### Crystals of space group Pmm2: computed densities of states near the Fermi level

Listed below are the densities of states near the Fermi level of 8 crystals of space group Pmm2. The values were calculated with Quantum ESPRESSO at the PBEsol level. The values of the mean atomic mass are derived from the composition alone and are not results of the calculations.

| crystal | DOS within 0.2 eV of the Fermi level (states/eV per atom) | mean atomic mass (u) |
|---|---|---|
| AlInAsN | 0.23 | 58 |
| Pb5C3 | 0.29 | 134 |
| HfSi3Ge2C2 | 0.33 | 54 |
| Ca2NbSnO6 | 0.24 | 39 |
| TaSiC2 | 0.35 | 58 |
| ZrHf3CN3 | 0.29 | 85 |
| InAu3 | 0.28 | 176 |
| Al4NiCu2Ir | 0.31 | 61 |

- For the crystals considered here, density of states near the Fermi level and mean atomic mass vary largely independently of each other.
- Among the crystals listed, TaSiC2 exhibits the highest density of states near the Fermi level, at 0.35 states/eV per atom, while AlInAsN exhibits the lowest, at 0.23 states/eV per atom.
- The 4 crystals that contain carbon show a mean density of states near the Fermi level of 0.32 states/eV per atom, compared with 0.27 states/eV per atom for the remaining ones.